# Computed density and mean nearest-neighbour distance for crystals of space group Pmm2

All values in the table were calculated with PET-OMAD-S in UPET and give the density and mean nearest-neighbour distance of 18 crystals of space group Pmm2.

```
crystal,density (g/cm³),mean nearest-neighbour distance (Å)
TaSiC2,8.502,1.81
HfSiC2,7.859,1.83
MgGaP2C2,2.951,1.91
Si3GeSnC3,4.760,2.02
WMo3N2,11.655,2.09
Ta3CN2,14.053,2.09
Sc3InN4,4.699,2.13
HfTi2Ta3N6,12.132,2.15
Nb4AsP3,7.006,2.53
CuAuIBr,7.149,2.54
Ti2TaNbSi2Ge2,7.675,2.56
ZnHgTeSe,6.955,2.57
AlIn3Sb2P2,4.969,2.58
Hg8Te7Se,7.891,2.78
La2Al3In,5.411,2.87
AgAuHg2,15.685,2.93
SnPbSe2,7.298,2.96
Ba3SbP,4.061,3.23
```

The density is highest for AgAuHg2 (15.685 g/cm³) and lowest for MgGaP2C2 (2.951 g/cm³). No clear relation between density and mean nearest-neighbour distance appears in these data. A pair with similar density but clearly different mean nearest-neighbour distance is HfSiC2 (7.859 g/cm³, 1.83 Å) and Hg8Te7Se (7.891 g/cm³, 2.78 Å).